## A table of volume per atom, lattice parameter c and band gap for crystals of space group P-31m that contain oxygen

This table gives calculated volume per atom, lattice parameter c and band gap for 8 crystals of space group P-31m that contain oxygen. The calculations used PBEsol and were run in SIESTA 5.4.2.

| crystal | volume per atom (Å³) | c (Å) | band gap (eV) |
|---|---|---|---|
| SrPt2O6 | 13.80 | 5.200 | 0.0 |
| SrPd2O6 | 13.59 | 5.274 | 0.0 |
| Sn6O | 24.07 | 5.350 | 0.0 |
| MnAs2O6 | 10.61 | 4.621 | 0.2 |
| Ta2PbO6 | 14.44 | 5.308 | 2.6 |
| SrNi2O6 | 12.02 | 5.391 | 0.0 |
| BaNb2O6 | 15.29 | 5.589 | 3.4 |
| CdAs2O6 | 11.39 | 4.866 | 1.7 |

The largest lattice parameter c belongs to BaNb2O6 (5.589 Å), the smallest lattice parameter c to MnAs2O6 (4.621 Å). Crystals with a larger volume per atom tend to have a larger lattice parameter c as well. SrPt2O6 and SrNi2O6 are an exception. SrPt2O6 has a larger volume per atom than SrNi2O6 (13.80 Å³ and 12.02 Å³), but a smaller lattice parameter c (5.200 Å and 5.391 Å). Going down the group, the lattice parameter c falls at each step: SrNi2O6 5.391 Å, SrPd2O6 5.274 Å, SrPt2O6 5.200 Å.